## Computed density of states near the Fermi level and maximum atomic orbital moment: crystals of three elements

VASP 6.6.1 calculations with PBEsol+SOC give the density of states near the Fermi level and maximum atomic orbital moment listed here for 10 crystals of three elements. Before these calculations, each structure was relaxed with PBEsol.

| crystal | structure | DOS within 0.2 eV of the Fermi level (states/eV per atom) | max. orbital moment of an atom (μB) |
|---|---|---|---|
| CaMn2P2 | P-3m1 | 0.66 | 0.009 |
| MnAu2Sn | Heusler | 0.33 | 0.014 |
| Mn3CdGe2 | P6/mmm | 0.68 | 0.014 |
| Co2AuSn | P4/mmm | 0.82 | 0.026 |
| Mn3Ge2Sn | P6/mmm | 0.50 | 0.027 |
| Fe2CoGe | F-43m | 0.49 | 0.051 |
| RbMnSb | P4/nmm | 0.72 | 0.052 |
| Co2NiSn | P4/mmm | 1.32 | 0.060 |
| Fe2Ni3Pd3 | Pm | 1.05 | 0.062 |
| GaFe6Ge2 | P-62m | 0.90 | 0.065 |

The largest maximum atomic orbital moment belongs to GaFe6Ge2 (0.065 μB), the smallest to CaMn2P2 (0.009 μB). A larger maximum atomic orbital moment is mostly found in crystals whose density of states near the Fermi level is higher. Compare Mn3CdGe2 and Fe2CoGe: the density of states near the Fermi level is higher for Mn3CdGe2 (0.68 states/eV per atom, against 0.49 states/eV per atom), but the maximum atomic orbital moment is smaller (0.014 μB, against 0.051 μB). Co2NiSn is also an exception. Its density of states near the Fermi level is higher than that of GaFe6Ge2 (1.32 states/eV per atom against 0.90 states/eV per atom), yet its maximum atomic orbital moment is smaller (0.060 μB against 0.065 μB).